The density and mean nearest-neighbour distance of crystals that contain zirconium from calculations

Below, the table shows the density and mean nearest-neighbour distance of 19 crystals that contain zirconium, as we calculate them with LDA in GPAW.

```
crystal,structure,density (g/cm³),mean nearest-neighbour distance (Å)
ZrSiO4,Amm2,2.23,1.6954
ZrHfGe2O8,I-4m2,6.58,1.8082
Ba2ZrSi2O8,P4bm,4.79,1.8163
ZrGeO4,Cmmm,5.83,1.9275
ZrTiN2,R-3m,6.74,2.1538
Sr2ZrSnO6,Fm-3m,6.04,2.1838
ZrSnPb2O6,Fm-3m,8.95,2.1897
Zr2TiC3,I4/mmm,6.36,2.1993
Zr5TaSi2C4,P-3m1,7.28,2.3405
ZrAs,wurtzite,5.47,2.5795
ZrTiGe2,Amm2,7.09,2.6198
ZrTi2Os3,P-3m1,14.04,2.6406
ZrHfP2I2,Pm,6.40,2.6504
ZrSe2,CdI2 type,5.93,2.6525
ZrInNi2,Heusler,9.20,2.6667
ZrNi2Sn,Heusler,9.30,2.6676
Zr3Ti3Hg2,R32,9.25,2.7057
ZrPdSn,half-Heusler,8.60,2.7067
ZrInIr4,F-43m,16.69,2.7203
```

Of all the crystals here, ZrInIr4 shows the highest density, at 16.69 g/cm³, while ZrSiO4 shows the lowest density, at 2.23 g/cm³. Most crystals follow one pattern here: the larger the mean nearest-neighbour distance, the higher the density. Compared with ZrSnPb2O6, ZrSe2 goes against the trend. It has a larger mean nearest-neighbour distance, 2.6525 Å instead of 2.1897 Å, and still its density of 5.93 g/cm³ is lower than the 8.95 g/cm³ of ZrSnPb2O6. We find a further exception in ZrAs and ZrHfGe2O8. Although ZrAs has the larger mean nearest-neighbour distance (2.5795 Å for ZrAs, 1.8082 Å for ZrHfGe2O8), its density of 5.47 g/cm³ is lower than the 6.58 g/cm³ of ZrHfGe2O8. With a mean nearest-neighbour distance of 2.6198 Å for ZrTiGe2 and 2.6406 Å for ZrTi2Os3, the two crystals are almost equal in this respect, yet the density is 7.09 g/cm³ for ZrTiGe2 and 14.04 g/cm³ for ZrTi2Os3. The 3 crystals that contain silicon have a mean density of 4.77 g/cm³, while the others average 8.28 g/cm³.